Results for films with (110) faces: density of states near the Fermi level, work function and surface energy

This table gives the density of states near the Fermi level, work function and surface energy of 9 films with (110) faces. The values are results of calculations with PBE in VASP.

```
crystal       crystal structure    film  DOS within 0.2 eV of the Fermi level (states/eV per atom)  work function (eV)  surface energy (J/m²)
Ta(110)                     bcc   9.4 Å                                                       1.32               4.764                  2.324
CsRb(110)             CsCl type  16.3 Å                                                       1.01               2.130                  0.072
WMo(110)                 P4/mmm   4.5 Å                                                       0.97               4.472                  2.881
VAu4(110)                  I4/m   9.2 Å                                                       0.87               4.871                  1.022
ScTaCo2(110)             P4/mmm  10.9 Å                                                       0.80               3.902                  1.667
FeCo3B2(110)               Fmm2   3.6 Å                                                       0.80               4.394                  2.467
AlNiAg(110)                I4mm   4.2 Å                                                       0.58               4.348                  1.190
Ni2Si(110)         antifluorite   9.4 Å                                                       0.52               4.881                  1.538
Li(110)                     bcc   4.9 Å                                                       0.51               3.380                  0.485
```

For these crystals, the surface energy and the density of states near the Fermi level appear to be unrelated. The density of states near the Fermi level spans a range from 0.51 states/eV per atom for Li(110) to 1.32 states/eV per atom for Ta(110).